We now look at 12 crystals of space group I-4 that contain nitrogen. Their elastic constant C13, effective electron mass and elastic constant C12, as given below, come from PBEsol calculations carried out in the unnamed plane-wave code.

| crystal | C13 (GPa) | electron mass (mₑ) | C12 (GPa) |
|---|---|---|---|
| SiGe5N8 | 163.07 | 0.25 | 163.9 |
| Zn2GaPN4 | 156.41 | 0.29 | 140.8 |
| Mg2SiGeN4 | 145.31 | 0.35 | 98.4 |
| Cd2SiGeN4 | 145.10 | 0.21 | 127.5 |
| ZnBeGe2N4 | 144.55 | 0.25 | 136.4 |
| ScAl2InN4 | 143.51 | 0.31 | 139.9 |
| MgGa2GeN4 | 137.21 | 0.19 | 139.3 |
| Mg2SiSnN4 | 130.14 | 0.26 | 101.7 |
| Al5AsN4 | 126.08 | 0.33 | 96.9 |
| Ca2SiGeN4 | 99.74 | 0.35 | 74.2 |
| Ba2SiGeN4 | 99.47 | 1.29 | 75.7 |
| Sr2SiGeN4 | 93.81 | 0.32 | 74.8 |

Among these crystals, SiGe5N8 has the highest elastic constant C12, at 163.9 GPa, and Ca2SiGeN4 the lowest elastic constant C12, at 74.2 GPa. There is a general tendency for the elastic constant C13 to be higher in crystals whose elastic constant C12 is higher. An exception appears with MgGa2GeN4 and Mg2SiGeN4. The elastic constant C13 of MgGa2GeN4 is lower (137.21 GPa, against 145.31 GPa for Mg2SiGeN4), even though MgGa2GeN4 has the higher elastic constant C12 (139.3 GPa, against 98.4 GPa). The 7 crystals that contain silicon have a mean elastic constant C12 of 102.3 GPa, while the others have a mean of 130.7 GPa.